Table of surface energy and mean nearest-neighbour distance for films that contain chromium

I calculated the surface energy and mean nearest-neighbour distance for 6 films that contain chromium with MACE-MPA-0, using MACE, and list the results below.

\begin{tabular}{lrrrr}
\hline
crystal & crystal structure & film & surface energy (J/m²) & mean nearest-neighbour distance (Å) \\
\hline
ScCrC2(11-20) & P6\_3/mmc & 8.1 Å & 2.422 & 1.83 \\
TiCrCN(11-20) & R3m & 7.4 Å & 2.254 & 1.93 \\
CrCoSi2(001) & P2\_1 & 9.1 Å & 2.060 & 2.32 \\
CrAlMo(110) & I4mm & 4.3 Å & 1.961 & 2.50 \\
CrFeAs(100) & P4/nmm & 3.6 Å & 1.228 & 2.42 \\
NaCrSe2(11-20) & R-3m & 5.5 Å & 0.615 & 2.58 \\
\hline
\end{tabular}

Of all entries, NaCrSe2(11-20) shows the largest mean nearest-neighbour distance (2.58 Å) and ScCrC2(11-20) the smallest (1.83 Å). As a rule, a higher surface energy goes with a smaller mean nearest-neighbour distance here, with some exceptions. CrAlMo(110) goes against this. Its surface energy is higher than that of CrFeAs(100) (1.961 J/m² against 1.228 J/m²), yet its mean nearest-neighbour distance is larger (2.50 Å against 2.42 Å).